# Calculated elastic constant C12 and shear modulus of crystals that contain nitrogen

Listed are 9 crystals that contain nitrogen and their elastic constant C12 and shear modulus. The calculations used PBE and were carried out in the unnamed code.

```
crystal,structure,C12 (GPa),shear modulus (GPa)
TaW2N3,P-6m2,174.15,174.9
VN,rock salt,164.67,163.5
Y2ScAlN4,R-3m,122.77,103.0
Ti3Sn3N8,P-6,111.09,31.3
Hf3Sn3N8,P-6,110.39,24.9
Zr3Sn3N8,P-6,105.20,17.4
ZrTiInN,P-6m2,69.05,82.0
Ca6GaN5,P6_3/mcm,52.37,28.3
SrLiN,P4_2/mmc,22.29,28.2
```

- The elastic constant C12 mostly follows the shear modulus. A higher shear modulus usually comes with a higher elastic constant C12.
- Not every crystal fits. ZrTiInN has the higher shear modulus (82.0 GPa, against 24.9 GPa for Hf3Sn3N8) but the lower elastic constant C12 (69.05 GPa, against 110.39 GPa).
- Likewise, Ca6GaN5 has a higher shear modulus than Zr3Sn3N8 (28.3 GPa against 17.4 GPa), while its elastic constant C12 is lower (52.37 GPa against 105.20 GPa).
- Among these crystals, TaW2N3 has the highest elastic constant C12 (174.15 GPa) and SrLiN the lowest elastic constant C12 (22.29 GPa).